The following longitudinal speed of sound, density and lattice parameter a of 17 crystals of space group Pmm2 that contain tin were calculated with SevenNet at the SevenNet-l3i5 level.

| crystal | longitudinal speed of sound (km/s) | density (g/cm³) | a (Å) |
|---|---|---|---|
| Au3Pd3Sn2 | 3.156 | 13.2 | 4.7434 |
| CuAg5Sn2 | 3.262 | 9.3 | 4.7659 |
| Cu5AuSn2 | 3.458 | 10.1 | 4.3460 |
| Ti2SnPb3O9 | 3.712 | 7.4 | 3.8649 |
| Ag3Pd3Sn2 | 3.760 | 10.3 | 4.7544 |
| Cu5PdSn2 | 3.907 | 9.3 | 4.4131 |
| Cu3Pd3Sn2 | 3.984 | 9.9 | 4.5663 |
| Ta5NbHgSn | 3.997 | 14.5 | 5.3214 |
| Ni3CuAg2Sn2 | 4.098 | 9.5 | 4.0555 |
| Ni3Pd3Sn2 | 4.447 | 10.1 | 4.4950 |
| BaHf2SnO6 | 4.937 | 8.0 | 4.1887 |
| BaSn2PbO6 | 5.418 | 7.8 | 4.1739 |
| SrZr2SnO6 | 5.470 | 5.3 | 4.1326 |
| BaZr2SnO6 | 5.590 | 5.8 | 4.2186 |
| Sr2ZrSnO6 | 6.279 | 5.6 | 4.1620 |
| BaSrTiSnO6 | 6.379 | 5.9 | 5.7279 |
| Si7Sn | 6.508 | 3.0 | 3.9425 |

A higher density generally goes with a lower longitudinal speed of sound across these crystals. The tendency does not hold for Ta5NbHgSn and CuAg5Sn2. With a higher density (14.5 g/cm³ against 9.3 g/cm³), Ta5NbHgSn still has a higher longitudinal speed of sound (3.997 km/s against 3.262 km/s). The longitudinal speed of sound of Si7Sn, 6.508 km/s, is the highest longitudinal speed of sound listed, while that of Au3Pd3Sn2, 3.156 km/s, is the lowest longitudinal speed of sound. Not every crystal listed here has necessarily been made. Some are known only from calculations, which cannot show whether synthesis is possible.